Tabulated are calculated formation energy, density and lattice parameter a (rev-vdW-DF2, VASP) for 10 crystals with the rock-salt structure. Mean atomic masses are taken from the formulas rather than computed.

```
crystal  formation energy (eV/atom)  mean atomic mass (u)  density (g/cm³)   a (Å)
SnTe                          −0.31                   123            6.331  6.3695
PbSe                          −0.57                   143            8.095  6.1695
PbS                           −0.66                   120            7.492  5.9639
HgCl                          −0.32                   118            7.504  5.9338
GeSe                          −0.25                    76            5.615  5.6391
HgS                           −0.09                   116            9.122  5.5332
PbO                           −1.10                   112           10.389  5.2256
FeSe                           0.09                    67            6.840  5.0777
CuO                           −0.60                    40            7.054  4.2152
SiC                            0.45                    20            3.990  4.0566
```

Mean atomic mass and lattice parameter a tend to increase together across the table. Compared with SnTe, PbSe has a higher mean atomic mass, 143 u against 123 u, but a smaller lattice parameter a, 6.1695 Å against 6.3695 Å. Replacing one element by its heavier group neighbours raises the lattice parameter a each time: PbO 5.2256 Å, PbS 5.9639 Å, PbSe 6.1695 Å.